# Crystals of space group P4/mmm that contain rhodium: c-axis product of resistivity and mean free path and lattice parameter a

The following table gives calculated c-axis product of resistivity and mean free path and lattice parameter a for 9 crystals of space group P4/mmm that contain rhodium. The calculations used PBEsol and were carried out with GPAW. The mean atomic mass is determined by the formula and is therefore independent of the method used.

| crystal | c-axis product of resistivity and mean free path (×10⁻¹⁶ Ω m²) | a (Å) | mean atomic mass (u) |
|---|---|---|---|
| Al2PtRh | 23.40 | 3.096 | 87.99 |
| PtRh | 3.14 | 2.728 | 149.00 |
| TiAl2Rh | 14.28 | 3.886 | 51.19 |
| Ga2PtRh | 21.38 | 3.134 | 109.36 |
| NbCo2Rh | 8.83 | 3.707 | 78.42 |
| Al2NiRh | 10.30 | 2.943 | 53.89 |
| Pt3Rh | 4.17 | 2.749 | 172.04 |
| AgRh3 | 8.21 | 2.711 | 104.15 |
| TaRh | 6.06 | 2.843 | 141.93 |

The c-axis product of resistivity and mean free path and the lattice parameter a broadly increase together: where the c-axis product of resistivity and mean free path is larger, the lattice parameter a is usually larger. The tendency does not hold for Al2PtRh and TiAl2Rh. Although the c-axis product of resistivity and mean free path of Al2PtRh is larger (23.40 ×10⁻¹⁶ Ω m² compared with 14.28 ×10⁻¹⁶ Ω m²), its lattice parameter a, 3.096 Å, is smaller than that of TiAl2Rh, 3.886 Å.